## Calculated Debye temperature, Young's modulus, Poisson's ratio and longitudinal speed of sound of crystals of space group P-43m

The Debye temperature, Young's modulus, Poisson's ratio and longitudinal speed of sound of 15 crystals of space group P-43m were calculated with PET-OMAD-S in UPET 0.3.1, and the results are collected in the following table.

| crystal | elastic Debye temperature (K) | Young's modulus (GPa) | Poisson's ratio | longitudinal speed of sound (km/s) |
|---|---|---|---|---|
| Si4GeC3 | 760.9 | 257.8 | 0.2293 | 9.072 |
| Al4P3N | 577.0 | 133.2 | 0.2808 | 8.163 |
| Mg4SnN4 | 623.7 | 187.4 | 0.2316 | 7.545 |
| In3BN4 | 505.7 | 220.0 | 0.2849 | 6.432 |
| In3BP4 | 347.9 | 101.7 | 0.2890 | 5.319 |
| Zn4SeS3 | 326.4 | 83.9 | 0.3052 | 5.025 |
| Li4MgZn3As4 | 380.7 | 94.4 | 0.2080 | 4.955 |
| In3BAs4 | 274.1 | 83.1 | 0.2927 | 4.386 |
| YSc3Ni4Bi4 | 305.6 | 140.8 | 0.2503 | 4.357 |
| AlIn3As4 | 251.8 | 69.3 | 0.2974 | 4.221 |
| Mg4AgAu3Sb4 | 190.7 | 55.5 | 0.3636 | 3.466 |
| MgCd3Te4 | 155.9 | 32.8 | 0.3577 | 3.203 |
| Hg4TeS3 | 149.6 | 38.5 | 0.3772 | 3.028 |
| ZnHg3Te4 | 142.1 | 37.2 | 0.3572 | 2.881 |
| CuAg3I4 | 118.2 | 20.3 | 0.4075 | 2.808 |

The Poisson's ratio is highest for CuAg3I4, at 0.4075, and lowest for Li4MgZn3As4, at 0.2080. Broadly speaking, the crystals with a higher Debye temperature are those with a lower Poisson's ratio, though the link is a tendency rather than a rule. Al4P3N and Li4MgZn3As4 go against this tendency. Al4P3N has the higher Debye temperature (577.0 K against 380.7 K), yet its Poisson's ratio is higher: 0.2808 against 0.2080. We find another departure from the pattern in In3BN4 and YSc3Ni4Bi4. With 505.7 K, the Debye temperature of In3BN4 is higher than the 305.6 K of YSc3Ni4Bi4, and yet the Poisson's ratio of In3BN4, 0.2849, is higher than that of YSc3Ni4Bi4, 0.2503.